We consider 6 crystals that contain aluminium. Their densities of states near the Fermi level, given in the table, are results of PBEsol calculations carried out in Quantum ESPRESSO. It should be mentioned that the crystal structures had been relaxed with LDA before these values were calculated. The column of mean atomic masses is derived from the formulas and not from the calculations.

```
crystal	DOS within 0.2 eV of the Fermi level (states/eV per atom)	mean atomic mass (u)
Al2In2Sb3P (R3m)	0.05	85
Al4CuRu (Cmmm)	0.31	45
TiAlCN (P4/mmm)	0.06	25
Mg5Al3 (C2)	0.43	25
Al2In2Sb3As (R3m)	0.03	90
ZrTa3AlC5 (R3m)	0.22	72
```

Of the crystals in the table, Mg5Al3 has the highest density of states near the Fermi level, at 0.43 states/eV per atom, and Al2In2Sb3As the lowest, at 0.03 states/eV per atom. The density of states near the Fermi level and the mean atomic mass tend to move in opposite directions: where the density of states near the Fermi level is higher, the mean atomic mass is mostly lower. The tendency does not hold in every case. Compare Al4CuRu and TiAlCN: the former has the higher density of states near the Fermi level (0.31 states/eV per atom against 0.06 states/eV per atom), but its mean atomic mass is higher (45 u against 25 u).